Listed here are 16 crystals that contain zinc with their band gaps, as calculated with rev-vdW-DF2 in VASP. The structures used here had been relaxed beforehand with r2SCAN, not with the method of the calculations themselves. I did not calculate the mean atomic mass: it follows from the formula alone.

| crystal | structure | band gap (eV) | mean atomic mass (u) |
|---|---|---|---|
| ZnAu2SnSe3S | Cm | 0.00 | 105.88 |
| Zn5HgTe5S | P3m1 | 0.00 | 99.80 |
| Zn2SeS | C2/m | 0.00 | 60.45 |
| Zn6Se5S | C2/m | 0.00 | 68.27 |
| ZnAg2SnSe3S | Cm | 0.00 | 83.60 |
| ZnSe | rock salt | 0.00 | 72.18 |
| Cu2ZnSnSe4 | I-4 | 0.00 | 78.38 |
| Zn5Te4Se | R3m | 0.60 | 91.63 |
| ZnCu2O4 | I4_1/a | 0.63 | 36.64 |
| ZnAg2O4 | I4_1/a | 0.83 | 49.30 |
| Zn3SO2 | Cmc2_1 | 1.30 | 43.37 |
| Zn2SeS | P3m1 | 1.41 | 60.45 |
| ZnGe2O3 | C2/m | 1.96 | 43.11 |
| ZnS | zinc blende | 2.05 | 48.72 |
| ZnS | P6_3mc | 2.06 | 48.72 |
| BaZnF4 | Cmc2_1 | 4.64 | 46.45 |

Taking only the 8 crystals that contain selenium, I get a mean band gap of 0.25 eV. For the rest the mean is 1.68 eV. A higher mean atomic mass mostly goes with a smaller band gap in this table. ZnS (zinc blende) has a higher mean atomic mass than ZnCu2O4 (48.72 u against 36.64 u), yet its band gap is larger: 2.05 eV against 0.63 eV. Another case that does not fit is Zn5Te4Se compared with Zn2SeS (C2/m). With 91.63 u against 60.45 u, Zn5Te4Se has the higher mean atomic mass, and still its band gap of 0.60 eV is larger than the 0.00 eV I obtain for Zn2SeS (C2/m).